**The mean nearest-neighbour distance, density of states near the Fermi level and formation energy of crystals that contain copper**

Using VASP with r2SCAN, the mean nearest-neighbour distance, density of states near the Fermi level and formation energy were calculated for 17 crystals that contain copper, and the results are gathered in the table.

| crystal | structure | mean nearest-neighbour distance (Å) | DOS within 0.2 eV of the Fermi level (states/eV per atom) | formation energy (eV/atom) |
|---|---|---|---|---|
| Al4CoCu2Pt | Cmmm | 2.528 | 0.2 | -0.53 |
| InCu | Imma | 2.614 | 0.3 | 0.09 |
| SrCu2O3 | Cmmm | 2.019 | 0.3 | -1.54 |
| CuAg3Sn2 | Immm | 2.805 | 0.3 | 0.10 |
| ThCu2Ge2 | I4/mmm | 2.595 | 0.3 | -0.52 |
| In2Cu3Bi | Amm2 | 2.643 | 0.3 | 0.17 |
| Al2NiCu4Ag | Pm | 2.541 | 0.3 | -0.16 |
| Al3Cu | I4/mmm | 2.744 | 0.3 | -0.03 |
| Zn3Cu2O5 | Imm2 | 1.952 | 0.3 | -1.19 |
| In3Cu2Sn | Amm2 | 2.825 | 0.4 | 0.09 |
| NiCu9 | P-6m2 | 2.509 | 0.4 | 0.01 |
| Cu2AuSb | F-43m | 2.789 | 0.4 | 0.24 |
| CsCu4Se3 | P4/mmm | 2.589 | 0.4 | -0.47 |
| Cu2TeSe | P-6m2 | 2.635 | 0.6 | -0.03 |
| Cu3BiTe4 | I-42m | 2.609 | 0.6 | -0.10 |
| CuAgPt2 | P4/mmm | 2.733 | 0.7 | -0.01 |
| CoNiCuIr | P3m1 | 2.493 | 0.8 | 0.07 |

The mean nearest-neighbour distance and the formation energy tend to rise together, with a larger mean nearest-neighbour distance generally accompanied by a higher formation energy. ThCu2Ge2 does not fit this tendency: its mean nearest-neighbour distance is larger than that of CoNiCuIr (2.595 Å against 2.493 Å), yet its formation energy is lower (-0.52 eV/atom against 0.07 eV/atom). Likewise, the mean nearest-neighbour distance of Al3Cu (2.744 Å) is larger than that of InCu (2.614 Å), even though the formation energy of Al3Cu is lower: -0.03 eV/atom against 0.09 eV/atom.